The table lists the minimum optical phonon frequency and bulk modulus of 9 crystals that contain selenium. All values were calculated with PET-MAD-S 1.6+D3(BJ) in UPET 0.3.1.

| crystal | min. optical phonon at Γ (cm⁻¹) | bulk modulus (GPa) |
|---|---|---|
| GaTlTeSe (P-6m2) | 15.6 | 28.3 |
| GaSe (P-6m2) | 18.3 | 32.4 |
| Zn2Cd3HgSe6 (P3m1) | 19.3 | 53.1 |
| Hg3SeS2 (P3m1) | 14.4 | 53.5 |
| Mg7Se3S4 (R3m) | 31.7 | 54.2 |
| ZnInAsSe (R3m) | 48.9 | 57.6 |
| Cu2AgPSe4 (I-42m) | 23.0 | 64.5 |
| MgZn4Se2S3 (R3m) | 38.2 | 68.0 |
| GaCu2BSe4 (I-4) | 66.5 | 76.7 |

The bulk modulus is highest for GaCu2BSe4 (76.7 GPa). It is lowest for GaTlTeSe (28.3 GPa). The bulk modulus and the minimum optical phonon frequency tend to go together. A higher bulk modulus mostly comes with a higher minimum optical phonon frequency. One exception is Hg3SeS2 against GaSe. Hg3SeS2 has the higher bulk modulus (53.5 GPa against 32.4 GPa). Yet its minimum optical phonon frequency is lower: 14.4 cm⁻¹ against 18.3 cm⁻¹. Calculations of this kind do not show whether all of these crystals can be made. Some of them exist only on paper.